Let's start with the table. It has 9 sheets that contain niobium, and the energy above the bulk and density of states near the Fermi level for each come from calculations with PBE+D3(BJ) in VASP 6.6.1.

```
crystal               form  energy above the bulk (J/m²)  DOS within 0.2 eV of the Fermi level (states/eV per atom)
NbWSe3S           2 layers                         0.638                                                       0.63
Ta2Nb2Se7S        2 layers                         0.578                                                       0.56
HfNb3S8           2 layers                         0.557                                                       0.44
NbW3Se4S4         2 layers                         0.681                                                       0.39
NbW3Se3S5         2 layers                         0.627                                                       0.37
NbW3Te6Se2        2 layers                         0.611                                                       0.27
TaNbPdSe6         2 layers                         0.556                                                       0.19
ScNb2InSe4S4  single layer                         0.437                                                       0.18
Nb2PdS6       single layer                         0.521                                                       0.16
```

The density of states near the Fermi level spans from 0.16 states/eV per atom for Nb2PdS6 up to 0.63 states/eV per atom for NbWSe3S. If you sort by energy above the bulk, you'll see that the density of states near the Fermi level mostly goes up along with it, so a higher energy above the bulk tends to come with a higher density of states near the Fermi level.

Against the trend, NbW3Se4S4 has a higher energy above the bulk than Ta2Nb2Se7S, 0.681 J/m² against 0.578 J/m², and a density of states near the Fermi level that is lower, 0.39 states/eV per atom against 0.56 states/eV per atom. There is another exception in NbW3Se3S5 and HfNb3S8. Of the two, NbW3Se3S5 has the higher energy above the bulk, 0.627 J/m² against 0.557 J/m², yet its density of states near the Fermi level is lower than that of HfNb3S8: 0.37 states/eV per atom compared with 0.44 states/eV per atom. If you look at HfNb3S8 and TaNbPdSe6, the energy above the bulk is close, 0.557 J/m² versus 0.556 J/m², but the density of states near the Fermi level is 0.44 states/eV per atom versus 0.19 states/eV per atom, which is a clear difference.